Table of lattice parameter c, band gap and density for crystals of space group P-31m that contain lead

We calculate the lattice parameter c, band gap and density of 10 crystals of space group P-31m that contain lead. We use r2SCAN and run the calculations in VASP. The table below shows the results. The mean atomic mass is not a calculated result. It follows from the formula alone.

```
crystal      c (Å)  band gap (eV)  mean atomic mass (u)  density (g/cm³)
LiAlPb2O6     4.62          0.343                  54.4            7.971
LiGaPb2O6     4.70          0.000                  58.7            8.251
LiScPb2O6     4.99          1.874                  56.2            7.347
Nb2PbO6       5.29          2.473                  54.3            6.233
PbSb2O6       5.41          2.536                  60.7            6.856
PbAs2O6       5.52          2.948                  50.3            6.564
Zr10AlGaPb6   5.95          0.000                 125.1            9.347
Zr10AlSnPb6   5.98          0.000                 127.8            9.363
Zr10ZnCdPb6   5.99          0.000                 129.6            9.603
Ag5Pb2O6      6.47          0.000                  80.7            8.768
```

The table shows a trend. The band gap is usually smaller in crystals whose density is higher. Nb2PbO6 has a density of 6.233 g/cm³ and a band gap of 2.473 eV. PbSb2O6 has a higher density, 6.856 g/cm³. Its band gap, 2.536 eV, is nonetheless larger. This pair goes against the trend. The 7 crystals that contain oxygen have a mean band gap of 1.453 eV. The others have a mean of 0.000 eV.